Here we look at 11 crystals that contain niobium. Their density and volume per atom, as listed below, are results of calculations with PBE+D3(BJ), performed in VASP. We should point out that the mean atomic mass is simply obtained from the formula and was not calculated.

| crystal | structure | mean atomic mass (u) | density (g/cm³) | volume per atom (Å³) |
|---|---|---|---|---|
| NbW3Te6Se2 | Pm | 130.66 | 9.17 | 23.7 |
| TiNbI8 | C2 | 115.60 | 5.32 | 36.1 |
| Nb3WTeSe7 | P3m1 | 95.25 | 7.38 | 21.4 |
| TaNbSe2S2 | P-6m2 | 82.65 | 6.85 | 20.0 |
| NbWMo2Se5S3 | Pm | 79.97 | 6.94 | 19.1 |
| Nb2W2Se3S5 | P3m1 | 79.23 | 6.95 | 18.9 |
| Nb2TeSeS2 | R3m | 76.08 | 6.13 | 20.6 |
| NbVW2S8 | Pmm2 | 64.00 | 6.07 | 17.5 |
| NbReMo2S8 | Pm | 60.62 | 5.80 | 17.4 |
| Nb3MoSeS7 | P3m1 | 56.50 | 5.04 | 18.6 |
| Nb5S8 | C2/m | 55.46 | 5.30 | 17.4 |

It is useful to divide the table into two groups. For the 8 crystals that contain sulfur, the mean volume per atom is 18.7 Å³. For the other crystals it is 27.1 Å³. Broadly speaking, the mean atomic mass increases with the volume per atom in this set, so that a larger volume per atom generally means a higher mean atomic mass. The tendency does not hold for every pair. Compare Nb2TeSeS2 and NbWMo2Se5S3: Nb2TeSeS2 has the larger volume per atom (20.6 Å³ against 19.1 Å³), while its mean atomic mass is lower (76.08 u against 79.97 u).